### A table of maximum atomic spin moment, distance to the site's neighbours and maximum gap near the Fermi level for point defects in crystals that contain silicon

Here we look at 8 point defects in crystals that contain silicon. For each one, PBEsol calculations in VASP gave the maximum atomic spin moment, distance to the site's neighbours and maximum gap near the Fermi level shown in the table.

| crystal | crystal structure | defect | max. spin moment of an atom (μB) | mean distance to neighbours (Å) | max. gap near the Fermi level (eV) |
|---|---|---|---|---|---|
| Sc2Si2O7 | Fd-3m | Cd-doped, cell of 44 atoms | 0.1 | 2.14 | 3.7 |
| Si2SnO6 | C2 | Bi-doped, cell of 36 atoms | 0.2 | 2.11 | 2.2 |
| TiSiC2 | P3m1 | N-doped, cell of 36 atoms | 0.1 | 1.95 | 0.6 |
| SiGe5N8 | F-43m | Ga-doped, cell of 28 atoms | 0.1 | 1.92 | 2.0 |
| SiGe2Sn3N8 | Pm | 6.25% C | 0.3 | 1.83 | 0.5 |
| Si5GeN8 | Cc | C-doped, cell of 28 atoms | 0.4 | 1.82 | 2.9 |
| ZrTiSi2O8 | Pm | 6.25% N | 0.5 | 1.70 | 2.6 |
| SiO2 | Ima2 | 12.5% N | 0.5 | 1.70 | 4.2 |

Compare the distance to the site's neighbours and maximum atomic spin moment columns: a larger distance to the site's neighbours tends to go with a smaller maximum atomic spin moment. Ga-doped SiGe5N8 and Bi-doped Si2SnO6 break the rule: Bi-doped Si2SnO6 has a larger distance to the site's neighbours (2.11 Å against 1.92 Å) and still a larger maximum atomic spin moment (0.2 μB against 0.1 μB).